# Crystals that contain aluminium: volume per atom, maximum zone-centre phonon frequency without LO shift, formation energy and elastic constant C33

We ran PET-OMAD-S calculations in UPET for 13 crystals that contain aluminium and report their volume per atom, maximum zone-centre phonon frequency without LO shift, formation energy and elastic constant C33 in the following table.

```
crystal	structure	volume per atom (Å³)	max. phonon at Γ, no LO shift (cm⁻¹)	formation energy (eV/atom)	C33 (GPa)
AlInAs2N4	P3m1	13.51	685	0.188	182.01
Al3InBAs5	R3m	22.06	615	-0.138	153.88
Nb3Al2W3	R32	16.05	313	-0.102	284.44
Ti3Al	P6_3/mmc	16.13	312	-0.279	188.96
HfAlC2	P4/mmm	11.25	687	-0.107	384.79
Zr2Al3Ga3	P-4m2	16.68	305	-0.503	145.92
Al2CuPt	P-3m1	15.95	269	-0.454	238.48
InAlSb2	R3m	31.75	305	-0.084	91.80
AlW2N3	P3m1	11.21	959	-0.590	544.24
Al2CuAu	P-3m1	16.51	268	-0.212	200.26
NbAl10W	R-3	15.52	386	-0.195	255.98
AlCuRu	I4mm	12.76	310	-0.183	225.83
Al10WMo	P312	15.12	393	-0.185	281.72
```

At the top of the range in elastic constant C33 sits AlW2N3 with 544.24 GPa, and at the bottom InAlSb2 with 91.80 GPa. In most cases, the crystal with the higher elastic constant C33 has the smaller volume per atom.

Compare Nb3Al2W3 and AlInAs2N4: Nb3Al2W3 has a higher elastic constant C33, 284.44 GPa against 182.01 GPa, and still its volume per atom of 16.05 Å³ is larger than the 13.51 Å³ of AlInAs2N4. The tendency also fails for NbAl10W and AlCuRu. Although the elastic constant C33 of NbAl10W (255.98 GPa) is higher than that of AlCuRu (225.83 GPa), the volume per atom of NbAl10W (15.52 Å³) is larger than that of AlCuRu (12.76 Å³). The mean elastic constant C33 is 341.60 GPa among the 4 crystals that contain tungsten and 201.33 GPa among all others.